# Computed c-axis phonon-limited resistivity at 300 K and basal-plane product of resistivity and mean free path of selected crystals of three elements

We report calculated c-axis phonon-limited resistivity at 300 K and basal-plane product of resistivity and mean free path for 7 crystals of three elements. Calculations used r2SCAN in the unnamed plane-wave code. Unlike the other columns, the mean atomic mass follows from the chemical formula rather than from calculation.

| crystal | structure | c-axis phonon-limited resistivity at 300 K (μΩ cm) | basal-plane product of resistivity and mean free path (×10⁻¹⁶ Ω m²) | mean atomic mass (u) |
|---|---|---|---|---|
| Sc2TiN3 | P-3m1 | 42.63 | 12.47 | 30 |
| Al3RhRu2 | P4/mmm | 9.41 | 7.36 | 64 |
| Al3RhIr2 | P4/mmm | 4.95 | 20.19 | 95 |
| NbNi2Si2 | I4/mmm | 20.84 | 16.25 | 53 |
| Al4CuW | I4/mmm | 9.64 | 28.91 | 59 |
| Al3Ni2Rh | P4/mmm | 8.65 | 10.23 | 50 |
| HfNi2Si2 | I4/mmm | 8.40 | 11.91 | 70 |

The largest basal-plane product of resistivity and mean free path is found for Al4CuW, the smallest basal-plane product of resistivity and mean free path for Al3RhRu2. No correlation between mean atomic mass and basal-plane product of resistivity and mean free path can be identified from these values.